The table below lists the formation energy and volume per atom of 10 crystals of space group P-6m2, all calculated with PBE+D3 in VASP.

| crystal | formation energy (eV/atom) | volume per atom (Å³) |
|---|---|---|
| AlB3N4 | -0.62 | 11.09 |
| B2PN | 0.13 | 12.61 |
| Al2PN | 0.01 | 16.27 |
| Al4P2S3 | -0.54 | 18.61 |
| AlB3P4 | 0.39 | 18.64 |
| Al4AsPS3 | -0.50 | 19.23 |
| Al4As2S3 | -0.50 | 19.65 |
| In2PN | 0.58 | 21.41 |
| Ga2SeS | -0.65 | 23.53 |
| Ga2TeSe | -0.45 | 27.90 |

In this table, knowing the formation energy of a crystal said little about its volume per atom. The 6 crystals that contain phosphorus had a mean formation energy of 0.01 eV/atom. The others had a mean of -0.56 eV/atom. The formation energy was highest for In2PN (0.58 eV/atom) and lowest for Ga2SeS (-0.65 eV/atom).